Calculated values (PBE, Quantum ESPRESSO) of the mean nearest-neighbour distance and band gap are tabulated for 12 crystals that contain scandium.

| crystal | structure | mean nearest-neighbour distance (Å) | band gap (eV) |
|---|---|---|---|
| Sc2InNi2 | P4/mbm | 2.655 | 0.00 |
| ScCoSi | Fmmm | 2.484 | 0.00 |
| ScVSi2 | Pmn2_1 | 2.488 | 0.00 |
| Sc3AlIn2N6 | C2/m | 2.187 | 1.62 |
| SrCaScVO6 | I-4 | 2.035 | 1.59 |
| ScSe | rock salt | 2.737 | 0.00 |
| ScInAsN | P3m1 | 2.302 | 0.17 |
| ScGaN2 | Pmmn | 2.152 | 1.52 |
| YMgScOs | F-43m | 2.983 | 0.00 |
| ScTe | rock salt | 2.945 | 0.00 |
| LaSc2 | cubic Laves | 3.370 | 0.00 |
| ScBiO3 | P3m1 | 2.218 | 1.29 |

The mean nearest-neighbour distance ranges from 2.035 Å for SrCaScVO6 to 3.370 Å for LaSc2. Where the band gap is larger, the mean nearest-neighbour distance is mostly smaller. Against the tendency, the mean nearest-neighbour distance of Sc3AlIn2N6 is larger than that of SrCaScVO6 (2.187 Å against 2.035 Å), although Sc3AlIn2N6 has the larger band gap (1.62 eV against 1.59 eV).

Calculations of this kind do not show whether all of these crystals can be made. Some of them exist only on paper.